# Table of density of states near the Fermi level, defect formation energy and maximum atomic spin moment for vanadium vacancies

This log entry collects the density of states near the Fermi level, defect formation energy and maximum atomic spin moment of 6 vanadium vacancies, calculated at the PBEsol level in GPAW 26.7.0.

| crystal | crystal structure | defect | DOS within 0.4 eV of the Fermi level (states/eV per atom) | defect formation energy (eV) | max. spin moment of an atom (μB) |
|---|---|---|---|---|---|
| VPtSi | half-Heusler | V vacancy, cell of 23 atoms | 0.699 | 0.1 | 0.5 |
| TiVIn3Cu3 | P4mm | V vacancy, cell of 31 atoms | 0.661 | -0.5 | 1.3 |
| VS2 | – | V vacancy, sheet, cell of 35 atoms | 0.521 | 4.9 | 0.4 |
| TaNbVN3 | P3m1 | V vacancy, cell of 23 atoms | 0.364 | 4.5 | 0.4 |
| NbV3O8 | Cmmm | V vacancy (site 1 of 2), cell of 23 atoms | 0.355 | 4.8 | 1.1 |
| VCr2O4 | spinel | V vacancy, cell of 27 atoms | 0.303 | -0.2 | 2.8 |

Set side by side, maximum atomic spin moment and defect formation energy mostly run against each other, a larger maximum atomic spin moment going with a lower defect formation energy. Not every pair follows the tendency. The maximum atomic spin moment of the V vacancy in NbV3O8 is larger than that of the V vacancy in VPtSi (1.1 μB versus 0.5 μB), while its defect formation energy of 4.8 eV is higher than the 0.1 eV of the V vacancy in VPtSi. The V vacancy in VS2 has the highest defect formation energy of the set, 4.9 eV, while the lowest defect formation energy is that of the V vacancy in TiVIn3Cu3, -0.5 eV. All defects are taken as neutral. Energies refer to atoms exchanged with the pure elements.